For each of 13 crystals of three elements, the transverse speed of sound, elastic constant C44 and volume per atom given in the table were obtained from PBEsol calculations carried out with VASP 6.6.1.

```
crystal            transverse speed of sound (km/s)  C44 (GPa)  volume per atom (Å³)
In2AuPd2 (P3m1)                                 1.6         15                 18.89
CsNbO3 (P4mm)                                   2.5         27                 17.65
Zn4TeSe3 (Pm-3m)                                2.3         31                 19.50
In3BP4 (P-43m)                                  2.9         53                 21.17
TlSiP (R3m)                                     2.4         29                 24.36
ZrSiC2 (P3m1)                                   3.4         32                 13.18
GaB3P4 (P-43m)                                  5.7        130                 13.50
BeHgS2 (P6_3mc)                                 2.2         28                 19.22
MgHfSi (P6_3/mmc)                               2.8         76                 17.33
ZrTiO4 (R-3m)                                   4.2        176                  9.99
TiAlAg (P3m1)                                   2.4         30                 16.21
FeNiSe2 (P-3m1)                                 2.3         34                 14.30
NbAsO5 (P4/nmm)                                 3.4         43                 12.99
```

- The highest transverse speed of sound in the table belongs to GaB3P4, with 5.7 km/s. At the other end of the range lies In2AuPd2, with 1.6 km/s.
- The data suggest a general tendency: where the transverse speed of sound is higher, the elastic constant C44 is usually higher too.
- CsNbO3 and Zn4TeSe3 go against this tendency. CsNbO3 has the higher transverse speed of sound of the two (2.5 km/s against 2.3 km/s). Yet its elastic constant C44 is lower: 27 GPa against 31 GPa.
- ZrSiC2 and MgHfSi likewise do not follow the tendency. ZrSiC2 shows the higher transverse speed of sound, 3.4 km/s compared with 2.8 km/s for MgHfSi, but its elastic constant C44, 32 GPa, is lower than the 76 GPa of MgHfSi.
- The 3 crystals that contain phosphorus have a mean transverse speed of sound of 3.7 km/s, compared with 2.7 km/s for the remaining ones.